### Calculated lattice parameter a and lattice parameter b of crystals of space group Immm that contain carbon

Below are 10 crystals of space group Immm that contain carbon. Their lattice parameter a and lattice parameter b were computed at the LDA level with SIESTA.

```
crystal	a (Å)	b (Å)
Ta2NbC3	3.1255	4.42
Sc3RuC4	3.2414	4.46
Sc3FeC4	3.3337	4.28
Sc3CoC4	3.3653	4.27
Sc3IrC4	3.3725	4.40
Sc3NiC4	3.3820	4.30
NbV3SiC3	4.3985	4.49
NbMo3SiC3	4.5332	4.56
Ta3NbSiC3	4.5893	4.62
KC	4.6087	5.89
```

Of all the crystals, KC has the largest lattice parameter a, with 4.6087 Å. At the other end stands Ta2NbC3, with 3.1255 Å. Next we compare the lattice parameter b with the lattice parameter a. Crystals with a larger lattice parameter b mostly have a larger lattice parameter a as well. An exception to the trend: Ta2NbC3 has a larger lattice parameter b than Sc3CoC4 (4.42 Å against 4.27 Å), but a smaller lattice parameter a (3.1255 Å against 3.3653 Å).